## Crystals that contain silicon compared by density, volume per atom and band gap

The table lists the density, volume per atom and band gap of 18 crystals that contain silicon, calculated with HSE06 in VASP. No calculation enters the mean atomic mass, which follows from the formula.

| crystal | mean atomic mass (u) | density (g/cm³) | volume per atom (Å³) | band gap (eV) |
|---|---|---|---|---|
| Ca2SiO4 (I4/mmm) | 24.6 | 3.9 | 10.60 | 6.15 |
| Ca6SiSnO2 (Fm-3m) | 41.9 | 3.2 | 21.74 | 0.44 |
| CoSi (CsCl type) | 43.5 | 6.9 | 10.54 | 0.00 |
| SiCN2 (Pmn2_1) | 17.0 | 3.2 | 8.85 | 2.70 |
| CuSiBiS (R3m) | 83.2 | 5.9 | 23.48 | 0.88 |
| TiSiO4 (P6_3mc) | 23.3 | 1.9 | 20.31 | 5.93 |
| Si3N4 (P31c) | 20.0 | 3.2 | 10.40 | 6.17 |
| LaYSi2O7 (C2/m) | 36.0 | 4.4 | 13.72 | 6.43 |
| CoAg2SiTe4 (I-4) | 101.6 | 5.7 | 29.77 | 1.40 |
| SiO2 (P6_222) | 20.0 | 2.4 | 13.68 | 7.52 |
| SiPbO4 (I-4) | 49.9 | 4.5 | 18.58 | 3.62 |
| BeAg2SiS4 (P1) | 47.6 | 4.1 | 19.30 | 2.89 |
| ZnSiN2 (Pna2_1) | 30.4 | 4.9 | 10.31 | 4.84 |
| GaSiO3 (P-31m) | 29.2 | 4.2 | 11.45 | 5.42 |
| NiSiGe (half-Heusler) | 53.1 | 6.2 | 14.15 | 0.00 |
| Si3Ge2C (Cmc2_1) | 40.3 | 4.0 | 16.68 | 1.48 |
| MgGa2SiAs4 (I-42m) | 61.4 | 4.4 | 23.14 | 1.56 |
| Zr2HfSiC4 (P3m1) | 54.6 | 6.2 | 14.70 | 1.39 |

The density tends to be higher where the mean atomic mass is higher. Compare BeAg2SiS4 and ZnSiN2: the mean atomic mass is 47.6 u against 30.4 u, the density 4.1 g/cm³ against 4.9 g/cm³, so BeAg2SiS4 combines a higher mean atomic mass with a density that is lower. BeAg2SiS4 is less dense than ZnSiN2 although its atoms are heavier, because they take up more room: 19.30 Å³ per atom against 10.31 Å³. Density is mean atomic mass divided by volume per atom, so this accounts for the difference. CoSi has the highest density in the table (6.9 g/cm³), and TiSiO4 has the lowest (1.9 g/cm³). The density averages 3.5 g/cm³ over the 7 crystals that contain oxygen and 5.0 g/cm³ over all others.